## Films with (11-20) faces that contain nitrogen: electron affinity, ionisation energy and band gap

This entry collects calculated values of the electron affinity, ionisation energy and band gap for 8 films with (11-20) faces that contain nitrogen. All calculations were carried out in the unnamed code at the r2SCAN level. Relaxation of the crystal structures had been carried out beforehand with PBE.

| crystal | crystal structure | film | electron affinity (eV) | ionisation energy (eV) | band gap (eV) |
|---|---|---|---|---|---|
| In5As4N(11-20) | R3m | 4.2 Å | 3.79 | 5.5 | 1.70 |
| Al5P3N2(11-20) | R3m | 5.4 Å | 4.50 | 5.5 | 1.00 |
| AlGaPN(11-20) | R3m | 7.0 Å | 4.05 | 5.0 | 0.92 |
| GaInN2(11-20) | R3m | 8.5 Å | 4.60 | 5.4 | 0.83 |
| In4P3N(11-20) | R3m | 10.2 Å | 4.62 | 5.4 | 0.74 |
| Ga2AsN(11-20) | R3m | 5.4 Å | 4.59 | 5.2 | 0.57 |
| GaInAsN(11-20) | R3m | 5.6 Å | 4.59 | 4.9 | 0.30 |
| ScInN2(11-20) | R-3m | 6.5 Å | 4.17 | 4.4 | 0.25 |

- At the upper end of the band gap values stands In5As4N(11-20), with 1.70 eV. At the lower end stands ScInN2(11-20), with 0.25 eV.
- A tendency can be seen for the band gap to be larger in those crystals whose ionisation energy is higher.
- The tendency does not hold for In4P3N(11-20) and AlGaPN(11-20). With an ionisation energy of 5.4 eV, In4P3N(11-20) exceeds AlGaPN(11-20) (5.0 eV) in this respect, but its band gap of 0.74 eV is smaller than that of AlGaPN(11-20), which is 0.92 eV.